The table below lists the density of states near the Fermi level, net spin moment per atom and degree of spin polarisation near the Fermi level of 6 crystals that contain cobalt, which I calculated with AM05 in Quantum ESPRESSO 7.5. I did not relax the structures with the method used for these numbers. They were relaxed with PBE first. The mean atomic mass column comes straight from the formula, not from the calculations.

```
crystal   structure  DOS within 0.2 eV of the Fermi level (states/eV per atom)  net moment per atom (μB)  degree of spin polarisation (%)  mean atomic mass (u)
Fe3Co    Cu3Au type                                                       1.26                     2.352                             71.0                 56.62
Co3Cu2         P3m1                                                       0.84                     0.996                             60.6                 60.78
Fe3CoB4        Imm2                                                       0.61                     0.533                             58.6                 33.71
FeCoB2       Pmn2_1                                                       0.61                     0.282                             67.0                 34.10
Co6WMo        P-6m2                                                       0.83                     0.181                              3.8                 79.17
CoNiSi2        Pmm2                                                       0.42                     0.068                             23.3                 43.45
```

The net spin moment per atom ranges from 0.068 μB for CoNiSi2 to 2.352 μB for Fe3Co. On the whole, the net spin moment per atom is larger where the density of states near the Fermi level is higher. I note Co6WMo against Fe3CoB4 as an exception: the density of states near the Fermi level is 0.83 states/eV per atom vs. 0.61 states/eV per atom, so the density of states near the Fermi level of Co6WMo is higher, while its net spin moment per atom, 0.181 μB, is smaller than the 0.533 μB I get for Fe3CoB4.